### Table of ionisation energy, electron affinity and band gap for films with (110) faces

CP2K calculations at the PBE+D3(BJ) level provide the ionisation energy, electron affinity and band gap listed here for 12 films with (110) faces. Before these calculations, all structures were relaxed with PBEsol.

```
crystal        crystal structure    film  ionisation energy (eV)  electron affinity (eV)  band gap (eV)
LiAgTe(110)         half-Heusler   9.2 Å                     4.4                     3.2            1.2
GaInP2(110)               Pmn2_1  10.7 Å                     4.7                     3.5            1.2
MgS(110)               rock salt   5.5 Å                     4.7                     4.2            0.5
MgO(110)               rock salt  10.4 Å                     4.8                     2.7            2.0
Mg3ZnO4(110)              P4/mmm   8.5 Å                     4.8                     2.4            2.4
BAs(110)             zinc blende  21.9 Å                     5.0                     4.7            0.3
ZnSe2(110)                  Pa-3   8.8 Å                     5.2                     4.3            0.9
GaP(110)             zinc blende   5.8 Å                     5.4                     5.0            0.4
MgSiN2(110)                I-42d   8.1 Å                     5.4                     2.9            2.5
AlCuSe2(110)               I-42d   3.9 Å                     5.9                     3.4            2.5
NaF(110)               rock salt  16.4 Å                     6.2                     1.2            5.0
In2Si2O7(110)               C2/m  15.6 Å                     7.4                     5.1            2.3
```

The largest electron affinity in the table belongs to In2Si2O7(110) (5.1 eV), the smallest to NaF(110) (1.2 eV). The table shows a tendency for a larger electron affinity to go along with a smaller band gap.

In2Si2O7(110) and MgS(110) go against this tendency. The electron affinity of In2Si2O7(110) is larger (5.1 eV against 4.2 eV), but its band gap is larger (2.3 eV against 0.5 eV). GaP(110) and In2Si2O7(110) have nearly the same electron affinity (5.0 eV and 5.1 eV) but clearly different band gap, 0.4 eV against 2.3 eV.